### Point defects in crystals that contain oxygen compared by defect formation energy and maximum shift of a host atom

Below you will find 11 point defects in crystals that contain oxygen, each with its defect formation energy and maximum shift of a host atom. These numbers were calculated, not measured: the method is SevenNet-l3i5+D3(BJ), and the program is SevenNet.

```
crystal    crystal structure                                                              defect  defect formation energy (eV)  max. shift of a host atom (Å)
AlCuO2              P6_3/mmc                                        Cu vacancy, cell of 31 atoms                          1.05                          0.042
NaLiNb2O6                 R3                                        Na vacancy, cell of 39 atoms                          4.57                          0.081
HfO2                P4_2/nmc  O vacancy, +3% biaxial strain in the (001) plane, cell of 23 atoms                          6.67                          0.106
BiAsO4                I4_1/a                                   Cu interstitial, cell of 25 atoms                          2.86                          0.202
Si2SnO6                 C2/c                                        Si vacancy, cell of 35 atoms                         14.97                          0.344
GeO2                  P3_221                                        Ge vacancy, cell of 26 atoms                         11.52                          0.488
Y2Si2O7                 C2/m                                         Y vacancy, cell of 32 atoms                         14.84                          0.497
Li3TaO4               Pmn2_1                                 Li-on-Ta antisite, cell of 32 atoms                         12.39                          0.879
MgGaInO4                 R3m                                   Mg interstitial, cell of 29 atoms                          1.94                          0.951
ZrHfO4                I4_1/a                                        Zr vacancy, cell of 23 atoms                         14.38                          1.361
MgSnO2                P2_1/m                                   Sn interstitial, cell of 33 atoms                          1.53                          1.556
```

The highest defect formation energy belongs to the Si vacancy in Si2SnO6 (14.97 eV), and the lowest to the Cu vacancy in AlCuO2 (1.05 eV). For this set of crystals, there is no clear link between the maximum shift of a host atom and the defect formation energy.

We treat every defect as neutral, with energies given for atoms exchanged with the pure elements.